Listed below are 14 films that contain oxygen with their mean nearest-neighbour distance, electron affinity, band gap and surface energy, as calculated with r2SCAN in VASP.

```
crystal	crystal structure	film	mean nearest-neighbour distance (Å)	electron affinity (eV)	band gap (eV)	surface energy (J/m²)
LuOF(0001)	R-3m	18.6 Å	2.26	1.651	5.108	1.2
SrZrO3(001)	Pnma	8.6 Å	2.12	1.969	4.036	1.3
In2O3(0001)	R-3c	7.3 Å	2.07	4.644	2.086	1.3
ScInO3(0001)	R-3	4.8 Å	2.01	2.952	2.569	1.4
ZrHfO4(010)	Pc	5.0 Å	2.00	3.581	3.930	1.8
HfSnO4(110)	I4_1md	7.2 Å	2.00	5.142	2.921	1.5
ZnCdO2(11-20)	R3m	6.9 Å	1.96	4.644	1.165	0.8
Ba2MgSO6(110)	Fm-3m	8.2 Å	1.94	3.534	1.633	1.1
HfTiO4(010)	P2_12_12	7.6 Å	1.91	3.801	2.977	1.5
NbAlO4(001)	C2/m	18.5 Å	1.86	3.499	3.663	0.9
TiO2(001)	Pnma	4.5 Å	1.86	4.101	2.550	0.9
SnSiO4(100)	Pmn2_1	8.9 Å	1.80	5.606	1.026	1.4
SiO2(100)	rutile	6.3 Å	1.72	3.637	5.511	1.4
CaSO4(001)	Cmcm	14.0 Å	1.62	1.090	6.381	0.4
```

CaSO4(001) showed the largest band gap in the table (6.381 eV), while the smallest band gap, 1.026 eV, was found for SnSiO4(100). A larger band gap mostly went together with a smaller electron affinity. Not every crystal followed this tendency. HfSnO4(110), with a band gap of 2.921 eV, had a larger band gap than Ba2MgSO6(110) (1.633 eV), yet its electron affinity of 5.142 eV was larger than the 3.534 eV of Ba2MgSO6(110).